### Crystals of space group I4/mmm that contain indium: lattice parameter a and c-axis Drude plasma energy

For 12 crystals of space group I4/mmm that contain indium, the table gives lattice parameter a and c-axis Drude plasma energy as calculated with PBEsol in the unnamed code.

| crystal | a (Å) | c-axis Drude plasma energy (eV) |
|---|---|---|
| BaIn4 | 4.955 | 2.64 |
| TiIn2 | 3.108 | 2.67 |
| Zr3In | 4.328 | 2.94 |
| Ti2InCu | 3.946 | 4.12 |
| InNi3 | 3.770 | 4.99 |
| InPd3 | 4.083 | 6.30 |
| InAu3 | 4.102 | 6.87 |
| InNi2Cu | 3.839 | 7.42 |
| InCuPd2 | 4.060 | 8.45 |
| InAg3 | 4.152 | 8.60 |
| InCuAg2 | 4.008 | 8.61 |
| InCuAu2 | 4.173 | 9.19 |

- The c-axis Drude plasma energy ranges from 2.64 eV for BaIn4 to 9.19 eV for InCuAu2.
- Across this table, c-axis Drude plasma energy and lattice parameter a are not clearly related.
- Similar lattice parameter a does not mean similar c-axis Drude plasma energy: Ti2InCu and InCuAg2 have 3.946 Å and 4.008 Å, but 4.12 eV and 8.61 eV.